**Table of minimum optical phonon frequency and mean nearest-neighbour distance for crystals that contain iodine**

Listed here are 14 crystals that contain iodine together with their minimum optical phonon frequency and mean nearest-neighbour distance, as calculated in VASP 6.6.1 at the rev-vdW-DF2 level.

| crystal | min. optical phonon at Γ (cm⁻¹) | mean nearest-neighbour distance (Å) |
|---|---|---|
| NiI2 (R-3m) | 72.32 | 2.7213 |
| PbIBr (P3m1) | 62.03 | 3.1265 |
| LiI (I4/mmm) | 44.04 | 2.8218 |
| GeI4 (P-43m) | 43.97 | 2.5465 |
| SiI4 (P-43m) | 42.79 | 2.4601 |
| AsI3 (R-3) | 42.56 | 2.8390 |
| ZrI4 (P-43m) | 37.02 | 2.6915 |
| PI3 (P6_3) | 32.99 | 2.5090 |
| HgI (I4/mmm) | 26.38 | 2.7354 |
| SiI3 (C2/m) | 21.51 | 2.4342 |
| PbI2 (P6_3mc) | 15.02 | 3.2499 |
| Ge2IN (Pmn2_1) | −37.91 | 2.2090 |
| SrMgI4 (R-3m) | −133.55 | 2.9947 |
| SeSI4 (Cmmm) | −150.60 | 2.7735 |

In this table there is no clear relation between the minimum optical phonon frequency and the mean nearest-neighbour distance.

A negative value in this table denotes an imaginary frequency, which indicates that the structure is not stable in this form.